Substitution energy and gap between filled and empty levels of point defects in crystals that contain zinc

This table covers 12 point defects in crystals that contain zinc. Their substitution energy and gap between filled and empty levels were calculated in VASP 6.6.1 at the HSE06 level.

\begin{tabular}{lrrrr}
\hline
crystal & crystal structure & defect & substitution energy (eV) & gap between filled and empty levels (eV) \\
\hline
KZn2BBr2O3 & R32 & Cd-doped, cell of 63 atoms & 0.879 & 5.06 \\
ZnAl2O4 & spinel & Se-doped, cell of 28 atoms & 6.170 & 3.35 \\
ZnAlNO & Pca2\_1 & As-doped, cell of 32 atoms & 3.716 & 2.61 \\
Zn2PN3 & Cmc2\_1 & Sb-doped, cell of 36 atoms & 5.905 & 2.49 \\
ZnTe & wurtzite & Mg-doped, cell of 36 atoms & -0.767 & 2.18 \\
ZnO & wurtzite & Se-doped, cell of 36 atoms & 5.057 & 1.83 \\
Ba3ZnN2O & P4/mmm & As-doped, cell of 28 atoms & -0.525 & 1.68 \\
ZnSe & wurtzite & Pb-doped, cell of 36 atoms & 1.730 & 1.60 \\
Cu2ZnSnS4 & I-42m & Zr-doped, cell of 32 atoms & -2.907 & 1.55 \\
ZrZnN2 & P3m1 & Ge-doped, cell of 36 atoms & 4.362 & 0.96 \\
ZnS & P6\_3mc & As-doped, cell of 32 atoms & 4.487 & 0.00 \\
Zn2Si2As3P & C2 & Ge-doped, cell of 32 atoms & 1.856 & 0.00 \\
\hline
\end{tabular}

For the 5 crystals that contain oxygen, the mean gap between filled and empty levels is 2.91 eV, compared with 1.25 eV for all other entries. Within this set, substitution energy and gap between filled and empty levels appear unrelated. Energies of the defects, all neutral, refer to exchange of atoms with the pure elements.